The table lists the formation energy and elastic constant C12 of 16 crystals of space group R-3m, calculated with MACE-MPA-0 in MACE 0.3.16. The mean atomic mass follows directly from each formula.

| crystal | formation energy (eV/atom) | C12 (GPa) | mean atomic mass (u) |
|---|---|---|---|
| MnCdTe2 | -0.23 | 28 | 106 |
| Cd7Se5S2 | -0.49 | 42 | 89 |
| LiBiO2 | -1.47 | 79 | 62 |
| Hf3Nb2C5 | -0.85 | 160 | 78 |
| CoIrSi4 | -0.48 | 142 | 61 |
| ZnGeN2 | 0.20 | 132 | 42 |
| Hf2BO | -1.69 | 110 | 96 |
| CoNi2RuSi8 | -0.39 | 136 | 42 |
| Al2CuB6 | 0.08 | 163 | 20 |
| NbSiO4 | -2.08 | 279 | 31 |
| Au3Pd3Sb2 | -0.20 | 121 | 144 |
| ZrGeO4 | -2.31 | 162 | 38 |
| CoCuSi4 | -0.12 | 116 | 39 |
| ZnPb3Te4 | -0.35 | 52 | 150 |
| Na4Tl2SeC | 0.15 | 29 | 74 |
| Sn7Se5S2 | -0.42 | 31 | 92 |

A higher mean atomic mass tends to go with a lower elastic constant C12. One exception is Au3Pd3Sb2. Its mean atomic mass is higher than that of Na4Tl2SeC, 144 u against 74 u, but its elastic constant C12 is higher, 121 GPa against 29 GPa. For the 3 crystals that contain selenium, the mean elastic constant C12 is 34 GPa. For the rest it is 129 GPa.